What follows is a table of distance to the site's neighbours, substitution energy and change in volume per atom for 6 molybdenum-doped crystals that contain phosphorus, computed with r2SCAN in VASP.

```
crystal     crystal structure                      defect  mean distance to neighbours (Å)  substitution energy (eV)  change in volume (%)
TaNb3As2P2                 Cm  Mo-doped, cell of 24 atoms                           2.5461                     1.020                 -0.87
TaNbP2                     C2  Mo-doped, cell of 36 atoms                           2.5070                     0.663                 -0.61
Nb2PC                P6_3/mmc  Mo-doped, cell of 32 atoms                           2.1933                     1.410                 -0.47
Nb2AsP                     Cm  Mo-doped, cell of 24 atoms                           2.5510                     1.018                 -0.87
Nb4As3P                    C2  Mo-doped, cell of 32 atoms                           2.5795                     1.118                 -0.58
TaNbAsP                    Pc  Mo-doped, cell of 32 atoms                           2.5487                     1.088                 -0.61
```

By and large, the change in volume per atom is larger for crystals whose substitution energy is higher. An exception shows up with Mo-doped TaNb3As2P2, whose substitution energy of 1.020 eV is higher than that of Mo-doped TaNbP2 (0.663 eV). Its change in volume per atom, -0.87 %, is nonetheless smaller than the -0.61 % of Mo-doped TaNbP2. Defect energies are for the neutral state, taking the pure elements as the source and sink of atoms.